We calculate the electron affinity, ionisation energy and minimum direct gap of 9 films that contain zinc with PBEsol, using GPAW, and collect the results in the table below. The structures come from an earlier relaxation with r2SCAN, not with the method used here.

| crystal | crystal structure | film | electron affinity (eV) | ionisation energy (eV) | minimum direct gap (eV) |
|---|---|---|---|---|---|
| ZnSe(10-10) | wurtzite | 3.5 Å | 3.228 | 5.7 | 2.51 |
| Zn2BeSe2S(11-20) | P3m1 | 9.5 Å | 3.418 | 5.8 | 2.36 |
| ZnTe(110) | zinc blende | 13.1 Å | 3.541 | 5.2 | 1.65 |
| MgZnO2(11-20) | P3m1 | 8.2 Å | 3.651 | 5.7 | 2.07 |
| Zn2CdS3(100) | Cmc2_1 | 11.9 Å | 4.142 | 6.3 | 2.15 |
| ZnHgTeSe(11-20) | P3m1 | 8.6 Å | 4.316 | 5.5 | 1.14 |
| ZnHg2Te3(010) | Imm2 | 13.8 Å | 4.381 | 5.0 | 0.61 |
| ZnCdO2(11-20) | P3m1 | 5.1 Å | 4.722 | 5.8 | 1.08 |
| ZnIn2Se4(101) | I-42m | 15.3 Å | 4.747 | 5.6 | 0.90 |

Sort the table by electron affinity, and the minimum direct gap mostly decreases along it. Zn2CdS3(100) does not fit this tendency: its electron affinity is larger than that of ZnTe(110) (4.142 eV against 3.541 eV), yet its minimum direct gap is larger, 2.15 eV against 1.65 eV. The electron affinity is largest for ZnIn2Se4(101), at 4.747 eV, and smallest for ZnSe(10-10), at 3.228 eV.